Below you'll find band gaps of 13 crystals that contain oxygen, as calculated with WC in GPAW. Before these runs, all structures were relaxed with r2SCAN. Unlike the other columns, the mean atomic mass follows from the formula alone.

| crystal | structure | mean atomic mass (u) | band gap (eV) |
|---|---|---|---|
| BiO2 | I4_1/amd | 80 | 0.0 |
| Y2ScAu3O6 | C2/m | 76 | 2.3 |
| TaNO | P2_1/c | 70 | 1.9 |
| YBiO4 | C2/c | 60 | 0.8 |
| AlBiO3 | R3c | 57 | 2.8 |
| TaNbO5 | Pm | 51 | 1.7 |
| BaCaZr2O6 | I-42m | 46 | 3.7 |
| SrCaRu2O6 | P4/mmm | 43 | 0.0 |
| YGaO3 | R-3c | 41 | 4.1 |
| LaYAl2O6 | P-3m1 | 38 | 3.4 |
| Nb2VSbO10 | Pm | 37 | 0.6 |
| Ti3Zn2O8 | R-3m | 31 | 1.8 |
| Ti3CuAgP6TeO24 | R3 | 28 | 0.8 |

In this table, mean atomic mass and band gap don't appear to be related in any clear way.